Below are 7 crystals that contain oxygen with their birefringence, volume per atom and refractive index, as calculated using VASP with PBEsol.

```
crystal        structure  birefringence, extraordinary less ordinary index  volume per atom (Å³)  long-wavelength refractive index
Mg3ZnO4             R-3m                                             -0.02                   9.4                             1.891
LiScO2          I4_1/amd                                             -0.02                  10.0                             2.078
Mg4ZnO5           I4/mmm                                             -0.02                   9.4                             1.887
TeO2            P4_12_12                                              0.18                  14.4                             2.479
HfO2            I4_1/amd                                             -0.02                  13.8                             2.035
Ba2CuIO2            R-3m                                             -0.04                  26.8                             2.052
Li4Ti2SiGeO10      P-4m2                                             -0.07                  10.4                             1.919
```

Where volume per atom is larger, refractive index is usually higher too. Compare HfO2 with LiScO2. The volume per atom of HfO2 is larger (13.8 Å³ against 10.0 Å³), yet its refractive index (2.035) is lower than that of LiScO2 (2.078).